## Calculated elastic constant C44, mean nearest-neighbour distance and Debye temperature for crystals of space group P-43m

We calculated elastic constant C44, mean nearest-neighbour distance and Debye temperature for 13 crystals of space group P-43m. The method was PET-MAD-S 1.6 and the program was UPET 0.3.1. The results are collected in the table below. Unlike the other columns, the mean atomic mass was not computed. It is simply read off from the formula.

| crystal | C44 (GPa) | mean atomic mass (u) | mean nearest-neighbour distance (Å) | elastic Debye temperature (K) |
|---|---|---|---|---|
| B4PN3 | 288.8 | 14.5 | 1.673 | 1493.8 |
| Mg4TiN4 | 79.6 | 22.3 | 2.074 | 749.2 |
| InB3P4 | 90.6 | 33.9 | 2.103 | 604.0 |
| Ga3InN4 | 133.1 | 47.5 | 1.985 | 545.0 |
| Ti4PdPt3Si4 | 88.2 | 83.0 | 2.535 | 384.6 |
| GeSn4C3 | 66.6 | 72.9 | 2.279 | 353.7 |
| InB3Sb4 | 52.8 | 79.3 | 2.395 | 323.0 |
| Ga4Sb3P | 41.5 | 84.4 | 2.513 | 274.6 |
| Ga4Sb3As | 41.1 | 89.9 | 2.562 | 264.8 |
| In4SbP3 | 35.1 | 84.2 | 2.606 | 252.5 |
| In4As3P | 34.6 | 89.4 | 2.599 | 238.8 |
| SiSn7 | 26.2 | 107.4 | 2.722 | 200.2 |
| Li3NbS4 | 1.2 | 30.2 | 2.376 | 154.6 |

The Debye temperature is highest for B4PN3 (1493.8 K) and lowest for Li3NbS4 (154.6 K). Sorting the rows by elastic constant C44 reveals a pattern. Crystals whose elastic constant C44 is higher tend to have a Debye temperature that is higher, though not in every case. The tendency does not hold everywhere. Take Ga3InN4 and Mg4TiN4. The elastic constant C44 of Ga3InN4 is 133.1 GPa and that of Mg4TiN4 is 79.6 GPa, so Ga3InN4 has the higher elastic constant C44. Even so, the Debye temperature of Ga3InN4 is lower than that of Mg4TiN4, 545.0 K compared with 749.2 K. For the Debye temperature, a mean of 929.3 K holds for the 3 crystals that contain nitrogen, and a mean of 305.1 K for the others.